**Table of formation energy and bulk modulus for crystals that contain arsenic**

For 13 crystals that contain arsenic, we report the formation energy and bulk modulus as obtained from calculations with r2SCAN, run in VASP.

| crystal | structure | formation energy (eV/atom) | bulk modulus (GPa) |
|---|---|---|---|
| PtAs2 | Pa-3 | -0.61 | 154 |
| Al4AsP3 | P-43m | -0.71 | 87 |
| Be2SiGeAs4 | I-4 | -0.27 | 81 |
| GaAs | NiAs type | 0.00 | 80 |
| GaAl3As4 | P-43m | -0.59 | 76 |
| Al6SbAs5 | P3m1 | -0.54 | 72 |
| Ga4SbAs3 | Pmm2 | -0.38 | 67 |
| AlCdAsSe | R3m | -0.68 | 63 |
| CdGeAs2 | I-42d | -0.15 | 61 |
| AlInSbAs | Pm | -0.33 | 56 |
| CdSnAs2 | I-42d | -0.20 | 56 |
| Mg3AsP | Pmm2 | -0.73 | 54 |
| InCdAsTe | R3m | -0.44 | 48 |

Of all entries, PtAs2 has the highest bulk modulus, at 154 GPa, while InCdAsTe has the lowest bulk modulus, at 48 GPa. There is no evident connection between the formation energy and the bulk modulus of the crystals listed here. The 4 crystals that contain cadmium have a mean bulk modulus of 57 GPa, compared with 81 GPa for the rest.